# A comparison of Young's modulus, longitudinal speed of sound and elastic constant C11 for crystals of space group P4/mmm that contain fluorine

Using PBEsol in VASP, the Young's modulus, longitudinal speed of sound and elastic constant C11 were calculated for 8 crystals of space group P4/mmm that contain fluorine, and these values make up the table below.

```
crystal,Young's modulus (GPa),longitudinal speed of sound (km/s),C11 (GPa)
ScH2F,69.22,7.150,119
NbSF2,121.15,6.971,260
NbSeF2,112.40,6.076,247
TaSF2,126.85,5.786,284
K2PdF4,33.13,3.470,48
CsGeI2F,39.38,3.177,58
Cs2CuSbF6,34.74,3.095,95
Cs2CuBiF6,37.55,2.995,109
```

The two ends of the range of Young's modulus are TaSF2, with the highest Young's modulus of 126.85 GPa, and K2PdF4, with the lowest Young's modulus of 33.13 GPa. There is a tendency in the table for a higher elastic constant C11 to go together with a higher Young's modulus, even if not every crystal fits it. One exception can be seen when comparing Cs2CuSbF6 with CsGeI2F. Although Cs2CuSbF6 has the higher elastic constant C11 (95 GPa against 58 GPa), its Young's modulus of 34.74 GPa is lower than that of CsGeI2F, which is 39.38 GPa.